**Table of formation energy, mean nearest-neighbour distance, band gap and density for crystals that contain scandium**

This table gives formation energy, mean nearest-neighbour distance, band gap and density for 11 crystals that contain scandium. The values are not measured. They were calculated with r2SCAN, using the unnamed plane-wave code. Whether each of these crystals can be made is not something this kind of calculation can tell. Some of them exist only on paper.

| crystal | structure | formation energy (eV/atom) | mean nearest-neighbour distance (Å) | band gap (eV) | density (g/cm³) |
|---|---|---|---|---|---|
| ScTaNb2Re2 | Imm2 | −0.1796 | 2.791 | 0.0 | 12.09 |
| ScGeBiTe4 | Cmme | −0.4823 | 2.962 | 0.0 | 6.26 |
| Sc2ZnGa | P4/mmm | −0.5677 | 2.885 | 0.0 | 5.05 |
| Sc3Al3Ga2Ir | P-62m | −0.8883 | 2.660 | 0.0 | 5.75 |
| Y3Sc4N7 | R3m | −2.0441 | 2.324 | 0.4 | 5.06 |
| ScInN2 | Imma | −1.0171 | 2.266 | 1.2 | 6.48 |
| YSc2Al2GaN6 | C2 | −1.3926 | 2.086 | 1.5 | 5.00 |
| ScAlCu2SeS3 | P1 | −1.1181 | 2.311 | 1.8 | 3.82 |
| Sc2Ga5InN8 | P-42m | −0.8157 | 1.991 | 2.4 | 5.48 |
| ScAgO2 | R-3m | −2.5078 | 2.086 | 2.5 | 5.57 |
| ScAl5N6 | P3m1 | −1.6199 | 1.907 | 3.4 | 3.31 |

Among these crystals, the mean nearest-neighbour distance ranges from 1.907 Å for ScAl5N6 to 2.962 Å for ScGeBiTe4. The table shows a tendency for the mean nearest-neighbour distance to decrease as the band gap increases. Some crystals do not fit this tendency. Compare ScAlCu2SeS3 and ScInN2. ScAlCu2SeS3 has the larger band gap, 1.8 eV against 1.2 eV. Its mean nearest-neighbour distance, however, is larger: 2.311 Å against 2.266 Å.